# A table of refractive index, mean nearest-neighbour distance, effective electron mass and band gap for crystals of four elements

For 10 crystals of four elements, the table gives the refractive index, mean nearest-neighbour distance, effective electron mass and band gap. These are calculated values, obtained with r2SCAN in the unnamed plane-wave code.

| crystal | structure | long-wavelength refractive index | mean nearest-neighbour distance (Å) | electron mass (mₑ) | band gap (eV) |
|---|---|---|---|---|---|
| NaTi2BiO6 | R3 | 2.4 | 1.964 | 1.52 | 3.1 |
| CaLa2SiO6 | R-3 | 2.1 | 1.972 | 3.14 | 4.7 |
| NaLi3PbO4 | P-1 | 1.9 | 1.987 | 0.40 | 1.9 |
| Y2ScGaN4 | Pm | 2.5 | 2.068 | 0.39 | 2.0 |
| K2TaNbO6 | Fm-3m | 2.3 | 2.161 | 0.42 | 2.2 |
| Zn2GaAgS4 | I-42m | 2.4 | 2.328 | 0.19 | 2.0 |
| BeCd3Se2S2 | Cmm2 | 2.4 | 2.337 | 0.17 | 1.8 |
| Ga2TeSeS | Cc | 2.5 | 2.387 | 0.41 | 2.3 |
| Na2AlGaS4 | I-4 | 2.0 | 2.389 | 0.32 | 3.8 |
| Cd2PbSe2S | I-4m2 | 2.6 | 2.664 | 0.28 | 1.4 |

Of all the crystals listed, CaLa2SiO6 has the largest effective electron mass (3.14 mₑ) and BeCd3Se2S2 the smallest (0.17 mₑ). Crystals with a larger band gap mostly have a larger effective electron mass as well, though the trend is not strict. One exception is Na2AlGaS4, with a band gap of 3.8 eV and an effective electron mass of 0.32 mₑ, compared with K2TaNbO6, with a band gap of 2.2 eV and an effective electron mass of 0.42 mₑ. Its band gap is larger, but its effective electron mass is smaller.